The minimum direct gaps of crystals of space group Cmmm

In the table below are the minimum direct gaps of 9 crystals of space group Cmmm. These values were not taken from elsewhere but calculated by us with r2SCAN in VASP. We took the crystal structures as relaxed earlier with PBEsol. The mean atomic mass in the table is not a result of the calculations but follows directly from the formula.

| crystal | minimum direct gap (eV) | mean atomic mass (u) |
|---|---|---|
| Sc3AlN4 | 0.64 | 27.23 |
| AgAsF4 | 2.20 | 43.13 |
| TiSn3O8 | 2.58 | 44.33 |
| Ba2SrSn3O9 | 2.05 | 57.49 |
| AgBiF4 | 1.76 | 65.47 |
| Zr3SiO8 | 3.04 | 35.81 |
| TlAsI4 | 0.66 | 131.15 |
| Cs2Pb2BrCl5 | 2.35 | 93.74 |
| Zr2HfPb3O9 | 2.88 | 75.10 |

No consistent trend links the mean atomic mass to the minimum direct gap across these crystals. For the rest of the table the mean minimum direct gap is 1.52 eV, whereas for the 4 crystals that contain oxygen it is 2.64 eV.